Listed below are 11 point defects in crystals that contain sulfur together with their density of states near the Fermi level and distance to the site's neighbours. These quantities were computed at the PBEsol level, and GPAW was used for all calculations.

| crystal | crystal structure | defect | DOS within 0.4 eV of the Fermi level (states/eV per atom) | mean distance to neighbours (Å) |
|---|---|---|---|---|
| NbS | WC type | 25% Ta | 0.58 | 2.50 |
| NbSeS | – | 8.33% Bi, sheet | 0.55 | 2.80 |
| NbWS4 | – | 12.5% P, sheet | 0.54 | 2.43 |
| IrS2 | Pa-3 | 25% Sb | 0.52 | 2.69 |
| ZrMoCS | P-6m2 | 25% P | 0.47 | 2.53 |
| Zr4Al2CS | P-3m1 | P-doped, cell of 32 atoms | 0.46 | 2.46 |
| TaS2 | – | 8.33% Nb, sheet | 0.43 | 2.48 |
| TaWSeS3 | – | 16.7% Br, sheet | 0.40 | 2.63 |
| MoSnS4 | – | 25% Ta, sheet | 0.40 | 2.47 |
| CuS | P6_3/mmc | 16.7% N | 0.36 | 2.05 |
| TaMoS4 | – | 16.7% Sb, sheet | 0.32 | 2.58 |

No consistent trend linking the density of states near the Fermi level to the distance to the site's neighbours can be identified from the values listed. Of all entries, NbSeS with 8.33% Bi shows the largest distance to the site's neighbours (2.80 Å) and CuS with 16.7% N the smallest (2.05 Å). A similar distance to the site's neighbours does not imply a similar density of states near the Fermi level, as shown by NbS with 25% Ta (2.50 Å, 0.58 states/eV per atom) and MoSnS4 with 25% Ta (2.47 Å, 0.40 states/eV per atom).